Here we look at 13 germanium vacancies. For each one, PBEsol calculations in the unnamed plane-wave code gave the defect formation energy, maximum shift of a host atom and density of states near the Fermi level shown in the table.

```
crystal      crystal structure                                       defect  defect formation energy (eV)  max. shift of a host atom (Å)  DOS within 0.4 eV of the Fermi level (states/eV per atom)
Zr3Ti3SiGe2              P-62m                 Ge vacancy, cell of 26 atoms                          4.33                          0.041                                                       0.78
Ti5Ge3                P6_3/mcm                 Ge vacancy, cell of 31 atoms                          4.19                          0.167                                                       0.86
TiSiGe                    Fdd2                 Ge vacancy, cell of 35 atoms                          2.45                          0.172                                                       0.46
Si5Ge5Pb2                 P3m1   Ge vacancy (site 5 of 5), cell of 35 atoms                          2.20                          0.435                                                       0.21
Ti8Si5Ge3                 P2/m   Ge vacancy (site 1 of 2), cell of 31 atoms                          2.18                          0.146                                                       0.65
Sr2Ni2SiGe                Pmm2                 Ge vacancy, cell of 23 atoms                          2.15                          0.272                                                       0.73
TiGe2                     Fddd                 Ge vacancy, cell of 35 atoms                          1.92                          0.206                                                       0.48
ZnNi2Ge                Heusler                 Ge vacancy, cell of 31 atoms                          1.70                          0.096                                                       0.54
Ge11Sn5                   Pmm2   Ge vacancy (site 4 of 7), cell of 31 atoms                          1.47                          0.720                                                       0.22
W5Ge3                 P6_3/mcm                 Ge vacancy, cell of 31 atoms                          1.23                          0.306                                                       0.65
Ge7Sn                      R3m   Ge vacancy (site 1 of 7), cell of 31 atoms                          1.15                          0.427                                                       0.21
Ge3Sn                     P3m1  Ge vacancy (next to 4 Ge), cell of 35 atoms                          0.97                          2.041                                                       0.20
RhGe                     P2_13                 Ge vacancy, cell of 31 atoms                          0.80                          0.184                                                       0.51
```

As a rule, the larger the maximum shift of a host atom, the lower the density of states near the Fermi level, though not without exceptions. One pair that goes against it is the Ge vacancy in W5Ge3 (maximum shift of a host atom 0.306 Å, density of states near the Fermi level 0.65 states/eV per atom) and the Ge vacancy in TiSiGe (maximum shift of a host atom 0.172 Å, density of states near the Fermi level 0.46 states/eV per atom). The Ge vacancy in W5Ge3 has the larger maximum shift of a host atom, yet its density of states near the Fermi level is higher. The same happens with the Ge vacancy in Sr2Ni2SiGe and the Ge vacancy in ZnNi2Ge: the maximum shift of a host atom of the Ge vacancy in Sr2Ni2SiGe is larger (0.272 Å against 0.096 Å), but its density of states near the Fermi level of 0.73 states/eV per atom is higher than the 0.54 states/eV per atom of the Ge vacancy in ZnNi2Ge.